## A computational survey of volume per atom and formation energy in crystals that contain silver

The table below summarises the volume per atom and formation energy of 10 crystals that contain silver. All values were obtained from PBE calculations performed in VASP.

| crystal | structure | volume per atom (Å³) | formation energy (eV/atom) |
|---|---|---|---|
| Li4AgCl5 | R-3m | 18.11 | -1.55 |
| NaAgS | I4/mmm | 28.45 | -0.63 |
| Ag4AuBi | C2 | 19.99 | 0.03 |
| InAgTeS | P1 | 29.85 | -0.33 |
| Ag2H2SO | Pm | 15.52 | -0.26 |
| Ba2LiAgF6 | Fm-3m | 15.43 | -2.96 |
| NiAg2Ru | R3m | 15.02 | 0.26 |
| La6Ni12Ag4Pd | Im-3m | 18.00 | -0.27 |
| AgTcO4 | I4_1/a | 14.51 | -1.17 |
| YAgAs2 | P4/nmm | 20.68 | -0.76 |

NiAg2Ru shows the highest formation energy of the set (0.26 eV/atom). At the other end lies Ba2LiAgF6, with -2.96 eV/atom. No clear relationship between the volume per atom and the formation energy emerges from this table.